For 11 crystals of three elements I calculated the band gaps with PBE0+D3(BJ) in the unnamed plane-wave code. The results are in the table that follows. Before these calculations, all structures had been relaxed with PBE. Mean atomic masses are taken from the formulas, not from the calculations.

```
crystal,structure,mean atomic mass (u),band gap (eV)
In3Sb2As,P3m1,110.48,0.0
Ga3InSb4,R3m,101.38,0.6
Ga3InAs4,R3m,77.96,1.1
TaNb2N3,Cm,68.13,1.3
GaCuSe2,I-42d,72.80,1.7
Cd5SeS4,R3m,76.93,2.3
Zn5SeS4,R3m,53.41,3.3
TaVO5,Pmn2_1,44.56,4.0
Mg5SeS4,R3m,32.87,4.3
MgZnO2,R-3m,30.42,4.9
LaAlO3,cubic perovskite,42.78,5.6
```

Crystals with a higher mean atomic mass tend to have a smaller band gap, though not in every case. I find that Cd5SeS4 and TaNb2N3 break the tendency. Cd5SeS4 has the higher mean atomic mass (76.93 u to 68.13 u), while its band gap, 2.3 eV, is larger than that of TaNb2N3, 1.3 eV.